# Debye temperature and volume per atom for a set of crystals of four elements

Listed below are the calculated Debye temperature and volume per atom of 14 crystals of four elements. The calculations were done with LDA in CP2K 2026.2.

```
crystal             elastic Debye temperature (K)  volume per atom (Å³)
GaInBiAs (Pmm2)                               205                 28.99
GeSn2Te3Se (Cm)                               172                 28.84
GaIn2Sb2P (I-4m2)                             248                 28.68
In2CuBiSe2 (I-4m2)                            180                 27.57
GeSnTeSe (Pmm2)                               191                 26.90
AlInBSb3 (Cc)                                 286                 25.80
AlGa2SbAs2 (P3m1)                             316                 24.13
MgHgTeSe (P4/mmm)                             231                 24.13
AlGaSbP (P3m1)                                333                 23.71
AlGaAg2Se4 (I-4)                              224                 23.63
ZnInCuSe3 (Cm)                                250                 23.03
Ca6PbBiN2 (Fm-3m)                             352                 22.19
Y2VAsO8 (I-4m2)                               494                 12.69
ScAlSb2O6 (R3m)                               412                 12.39
```

Among the crystals in the table, Y2VAsO8 has the highest Debye temperature (494 K) and GeSn2Te3Se has the lowest Debye temperature (172 K). In most cases, a higher Debye temperature goes together with a smaller volume per atom.

AlInBSb3 is an exception to this trend: its Debye temperature is higher than that of AlGaAg2Se4 (286 K against 224 K), yet its volume per atom is larger (25.80 Å³ against 23.63 Å³). The comparison of GaInBiAs with In2CuBiSe2 gives a further counterexample. The Debye temperature is higher for GaInBiAs (205 K) than for In2CuBiSe2 (180 K), while the volume per atom is larger for GaInBiAs (28.99 Å³) than for In2CuBiSe2 (27.57 Å³).